# Volume per atom, density and lattice parameter c across crystals of space group C2/m that contain rhodium

What follows are the calculated volume per atom, density and lattice parameter c of 6 crystals of space group C2/m that contain rhodium. The method was PBEsol, and the program was SIESTA.

| crystal | volume per atom (Å³) | density (g/cm³) | c (Å) |
|---|---|---|---|
| Ni2RhTe4 | 20.764 | 8.3 | 6.6722 |
| Rh3Te4 | 22.029 | 8.8 | 6.8445 |
| Na2LiRh3O6 | 10.384 | 6.1 | 5.2825 |
| NaLi2Rh3O6 | 9.928 | 6.2 | 5.1454 |
| Al6Cu2Rh | 16.305 | 4.4 | 6.5604 |
| RhRu5 | 13.449 | 12.5 | 4.6240 |

The lattice parameter c spans a range from 4.6240 Å for RhRu5 to 6.8445 Å for Rh3Te4. There is a clear tendency here. The lattice parameter c is usually larger when the volume per atom is larger. Compare RhRu5 with Na2LiRh3O6. The volume per atom is 13.449 Å³ for RhRu5 and 10.384 Å³ for Na2LiRh3O6. The lattice parameter c is 4.6240 Å for RhRu5 and 5.2825 Å for Na2LiRh3O6. So RhRu5 has the larger volume per atom but the smaller lattice parameter c.